### Minimum direct gap and effective electron mass of crystals of two elements

We report here the minimum direct gap and effective electron mass of 8 crystals of two elements, as calculated at the PBEsol level in FLEUR MaX-R8.1. The crystal structures used in these calculations had previously been relaxed with HSE06. Unlike the other columns, the mean atomic mass is obtained from the formula rather than from the calculations.

```
crystal             mean atomic mass (u)  minimum direct gap (eV)  electron mass (mₑ)
HfO2 (P4_2/nmc)                     70.2                      4.6                0.87
BeSe (zinc blende)                  44.0                      4.2                0.34
CaO (rock salt)                     28.0                      3.9                0.56
BaO (NiAs type)                     76.7                      2.5                0.55
TiO2 (I4_1/amd)                     26.6                      2.5                0.57
ZnO (rock salt)                     40.7                      2.2                0.18
ZnS (zinc blende)                   48.7                      1.9                0.16
CdSe (zinc blende)                  95.7                      0.4                0.04
```

Of the crystals considered, HfO2 has the largest effective electron mass, at 0.87 mₑ, whereas CdSe, at 0.04 mₑ, has the smallest. Broadly speaking, the effective electron mass follows the minimum direct gap: where one is larger, the other is usually larger.

The comparison of BeSe with TiO2 runs counter to this trend. Although BeSe has the larger minimum direct gap of the two (4.2 eV against 2.5 eV), its effective electron mass is smaller (0.34 mₑ against 0.57 mₑ). The mean effective electron mass is 0.55 mₑ for the 5 crystals that contain oxygen and 0.18 mₑ for those that do not.